The table below lists the distance to the site's neighbours and maximum gap near the Fermi level of 12 caesium-doped crystals, calculated with PBEsol in VASP 6.6.1.

\begin{tabular}{lrrrr}
\hline
crystal & crystal structure & defect & mean distance to neighbours (Å) & max. gap near the Fermi level (eV) \\
\hline
CaClF & P4/nmm & Cs-doped, cell of 24 atoms & 2.812 & 5.63 \\
K3SbO4 & P2/c & Cs-doped, cell of 32 atoms & 2.852 & 1.82 \\
Ba2SrTi3O9 & Amm2 & Cs-doped, cell of 30 atoms & 2.921 & 1.97 \\
K3Nb3B2O12 & P31m & Cs-doped, cell of 40 atoms & 3.126 & 2.43 \\
K2NaCl3 & P-3m1 & Cs-doped, cell of 24 atoms & 3.264 & 4.88 \\
KCl & rock salt & Cs-doped, cell of 32 atoms & 3.287 & 5.03 \\
RbYS2 & R-3m & Cs-doped, cell of 28 atoms & 3.327 & 2.13 \\
AgCl & rock salt & Cs-doped, cell of 32 atoms & 3.380 & 0.99 \\
K2PtCl6 & Fm-3m & Cs-doped, cell of 36 atoms & 3.527 & 1.73 \\
KNiPS4 & P4\_2/mnm & Cs-doped, cell of 28 atoms & 3.552 & 0.92 \\
Rb2PtCl6 & Fm-3m & Cs-doped, cell of 36 atoms & 3.556 & 1.82 \\
Rb2Pt3S4 & Fmmm & Cs-doped, cell of 36 atoms & 3.795 & 1.36 \\
\hline
\end{tabular}

The maximum gap near the Fermi level ranges from 0.92 eV for Cs-doped KNiPS4 to 5.63 eV for Cs-doped CaClF. In the majority of cases, the crystals of larger distance to the site's neighbours are those of smaller maximum gap near the Fermi level. An exception is Cs-doped KCl. Its distance to the site's neighbours (3.287 Å) is larger than that of Cs-doped K3SbO4 (2.852 Å), yet its maximum gap near the Fermi level, 5.03 eV, is larger than the 1.82 eV of Cs-doped K3SbO4. Of the crystals in the table, 6 contain chlorine. Their maximum gap near the Fermi level averages 3.35 eV, against 1.77 eV for the others.